For 16 crystals of three elements, the band gaps were computed with PBE+D3. The program used was VASP. The table summarises the results. The mean atomic mass is included for comparison. It is fixed by the formula and is not a computed result.

| crystal | structure | band gap (eV) | mean atomic mass (u) |
|---|---|---|---|
| InAlN2 | P4/mmm | 1.202 | 42 |
| MgZnO2 | Cmmm | 2.028 | 30 |
| CsRb3H4 | Pm-3m | 2.472 | 49 |
| Au4NF | P-43m | 0.000 | 137 |
| CaTlBi | half-Heusler | 0.000 | 151 |
| Mg4HgO5 | Immm | 0.834 | 38 |
| Sb2TeSe2 | R3m | 0.353 | 106 |
| MgZnTe2 | P3m1 | 1.439 | 86 |
| Zn2SeS | P3m1 | 1.524 | 60 |
| GaInSb2 | P3m1 | 0.000 | 107 |
| GaAlN2 | P4/mmm | 1.079 | 31 |
| Ga2SbN | P3m1 | 0.000 | 69 |
| ZnCd3Te4 | P-43m | 0.791 | 114 |
| CaCdPb | P-62m | 0.000 | 120 |
| Na3ClO | Pm-3m | 2.118 | 24 |
| Cd2SeS | P4/mmm | 0.000 | 84 |

In most cases, a crystal whose mean atomic mass is higher has a band gap that is smaller. The tendency does not hold for every pair. Compare ZnCd3Te4 and Ga2SbN: ZnCd3Te4 has the higher mean atomic mass (114 u against 69 u), while its band gap is larger (0.791 eV against 0.000 eV).